### Crystals that contain titanium, computed shear modulus, maximum zone-centre phonon frequency without LO shift and minimum optical phonon frequency

The table holds calculated shear modulus, maximum zone-centre phonon frequency without LO shift and minimum optical phonon frequency of 8 crystals that contain titanium. Method: SevenNet-l3i5. Program: SevenNet 0.13.0.

| crystal | shear modulus (GPa) | max. phonon at Γ, no LO shift (cm⁻¹) | min. optical phonon at Γ (cm⁻¹) |
|---|---|---|---|
| HfTiNb2C4 (C2/m) | 168 | 708.6 | 117.28 |
| LaTiBiO6 (P312) | 43 | 611.5 | 77.07 |
| TiNbSi2Ge2 (C2) | 77 | 402.3 | 122.91 |
| Ba2ZrTiO6 (P4/mmm) | 92 | 668.5 | -303.33 |
| TiCoNiIr (Pmmm) | 65 | 241.0 | 83.61 |
| HfTiN (Pmn2_1) | 86 | 476.4 | 78.43 |
| ZrTi6N7 (C2/m) | 141 | 604.3 | 141.59 |
| BaTiSe3 (Amm2) | 15 | 239.9 | 30.86 |

HfTiNb2C4 has the highest shear modulus in the table, 168 GPa. The lowest shear modulus belongs to BaTiSe3, with 15 GPa. Where the shear modulus is higher, the maximum zone-centre phonon frequency without LO shift is mostly higher too. TiNbSi2Ge2 does not follow this. Its shear modulus is higher than that of LaTiBiO6, 77 GPa against 43 GPa. Yet its maximum zone-centre phonon frequency without LO shift is lower: 402.3 cm⁻¹ against 611.5 cm⁻¹. In the table below, negative frequencies stand for imaginary ones. Any imaginary frequency shows that the structure is unstable in this form. Whether all these crystals can be made is not shown by this kind of calculation. Some are known only on paper.